Computed band gap, electron affinity and ionisation energy for a set of sheets that contain selenium

For 6 sheets that contain selenium we collect here the band gap, electron affinity and ionisation energy, obtained from calculations with PBEsol in GPAW 26.7.0. Before these calculations, all structures were relaxed with PBE+D3(BJ).

| crystal | form | band gap (eV) | electron affinity (eV) | ionisation energy (eV) |
|---|---|---|---|---|
| WMoSe4 | 2 layers | 1.09 | 4.0 | 5.058 |
| BiSbTeSe2 | 2 layers | 0.51 | 4.8 | 5.336 |
| Bi2TeSe2 | 2 layers | 0.69 | 4.7 | 5.353 |
| InSe | parallel, Se over a hollow | 1.01 | 4.5 | 5.471 |
| Sc2CdSe4 | parallel, Se over Sc | 1.26 | 4.3 | 5.564 |
| HfSeS | parallel, S over Se | 0.44 | 5.3 | 5.712 |

The band gap spans a range from 0.44 eV for HfSeS to 1.26 eV for Sc2CdSe4. As a rule, crystals with a larger band gap tend to have a smaller electron affinity, though the tendency is not strict. Compare Sc2CdSe4 with WMoSe4. Although Sc2CdSe4 has the larger band gap (1.26 eV versus 1.09 eV), its electron affinity of 4.3 eV is larger than that of WMoSe4, which is 4.0 eV.